The table below lists the minimum direct gap and effective electron mass of 6 crystals of space group P6_3/mmc, calculated with PBE+D3(BJ) in CP2K. Prior to these calculations, the geometries were relaxed using another method, PBEsol.

| crystal | minimum direct gap (eV) | electron mass (mₑ) |
|---|---|---|
| Li3P | 2.2 | 0.28 |
| Li3As | 2.0 | 0.29 |
| Li3N | 2.2 | 0.31 |
| SiO2 | 5.4 | 0.59 |
| GeO2 | 2.8 | 0.33 |
| Li3Sb | 1.9 | 0.26 |

- A larger effective electron mass mostly goes together with a larger minimum direct gap in this table.
- Exceptions exist, such as Li3As compared with Li3P. The effective electron mass of Li3As (0.29 mₑ) is larger than that of Li3P (0.28 mₑ), but its minimum direct gap (2.0 eV) is smaller than 2.2 eV.
- No monotonic change in effective electron mass is seen when one element is replaced by the next one down its group: Li3N 0.31 mₑ, Li3P 0.28 mₑ, Li3As 0.29 mₑ, Li3Sb 0.26 mₑ.